Below: net spin moment per atom, degree of spin polarisation near the Fermi level and formation energy for 8 crystals of space group P-4m2, as calculated with PBEsol in Quantum ESPRESSO.

```
crystal     net moment per atom (μB)  degree of spin polarisation (%)  formation energy (eV/atom)
MnCoPd3Pt3                       1.0                               33                     −0.1254
Li2VSe2                          0.6                               96                     −0.7618
Na2CdFeAs2                       0.6                               66                     −0.1519
Mn2AgPdAs2                       1.3                               35                     −0.0081
CrAl2FeGe2                       0.5                               28                     −0.1841
La2CoCuSb4                       0.1                               35                     −0.6728
TiTaO4                           0.1                               82                     −2.8084
Co2Ni3Cu3                        0.6                               71                      0.0924
```

The highest formation energy in the table was found for Co2Ni3Cu3, at 0.0924 eV/atom. The lowest formation energy was that of TiTaO4, at −2.8084 eV/atom. A larger net spin moment per atom tended to go with a higher formation energy in this table.

One case ran the other way: MnCoPd3Pt3, with the larger net spin moment per atom (1.0 μB against 0.6 μB for Co2Ni3Cu3), had a formation energy of −0.1254 eV/atom, lower than the 0.0924 eV/atom of Co2Ni3Cu3. Another exception was found for Li2VSe2 and CrAl2FeGe2. Li2VSe2 showed a larger net spin moment per atom than CrAl2FeGe2, 0.6 μB against 0.5 μB, while its formation energy was lower, −0.7618 eV/atom against −0.1841 eV/atom.